For 14 crystals that contain niobium, the mean nearest-neighbour distance, elastic constant C12 and elastic constant C33 were calculated with PET-OMat-S using UPET 0.3.1 and are given below.

<table>
<tr><th>crystal</th><th>structure</th><th>mean nearest-neighbour distance (Å)</th><th>C12 (GPa)</th><th>C33 (GPa)</th></tr>
<tr><td>ScNbSn4</td><td>I422</td><td>2.96</td><td>65.20</td><td>120.6</td></tr>
<tr><td>NbAl</td><td>P4/mmm</td><td>2.84</td><td>42.61</td><td>192.2</td></tr>
<tr><td>K3NbSe4</td><td>R3c</td><td>2.78</td><td>8.87</td><td>23.6</td></tr>
<tr><td>NbRu</td><td>P4/mmm</td><td>2.76</td><td>187.22</td><td>284.8</td></tr>
<tr><td>NbAgP2</td><td>R-3m</td><td>2.63</td><td>87.64</td><td>157.3</td></tr>
<tr><td>Nb3Co7W3</td><td>R3m</td><td>2.52</td><td>148.11</td><td>418.8</td></tr>
<tr><td>Ta3NbNi8</td><td>P3m1</td><td>2.50</td><td>156.32</td><td>344.2</td></tr>
<tr><td>YNbBe2Si2</td><td>P-3m1</td><td>2.38</td><td>63.59</td><td>213.7</td></tr>
<tr><td>TaNb3C4</td><td>R-3m</td><td>2.24</td><td>173.75</td><td>460.8</td></tr>
<tr><td>Ta2NbB2</td><td>P4/mbm</td><td>2.24</td><td>121.16</td><td>430.2</td></tr>
<tr><td>Hf3Nb3CN5</td><td>P3m1</td><td>2.23</td><td>161.18</td><td>387.2</td></tr>
<tr><td>Nb4CN4</td><td>I4/m</td><td>2.13</td><td>97.31</td><td>573.1</td></tr>
<tr><td>Ti3NbN4</td><td>P4/mmm</td><td>2.11</td><td>221.32</td><td>550.6</td></tr>
<tr><td>Nb2Cr2C3</td><td>I4/mmm</td><td>2.07</td><td>119.20</td><td>557.5</td></tr>
</table>

With 2.96 Å, ScNbSn4 shows the largest mean nearest-neighbour distance. Nb2Cr2C3 shows the smallest, with 2.07 Å. In most cases, the elastic constant C33 is lower where the mean nearest-neighbour distance is larger. Compared with YNbBe2Si2, Nb3Co7W3 has a larger mean nearest-neighbour distance, 2.52 Å against 2.38 Å, and nevertheless a higher elastic constant C33, 418.8 GPa against 213.7 GPa. K3NbSe4 and NbRu have nearly the same mean nearest-neighbour distance (2.78 Å and 2.76 Å) but clearly different elastic constants C33 (23.6 GPa and 284.8 GPa).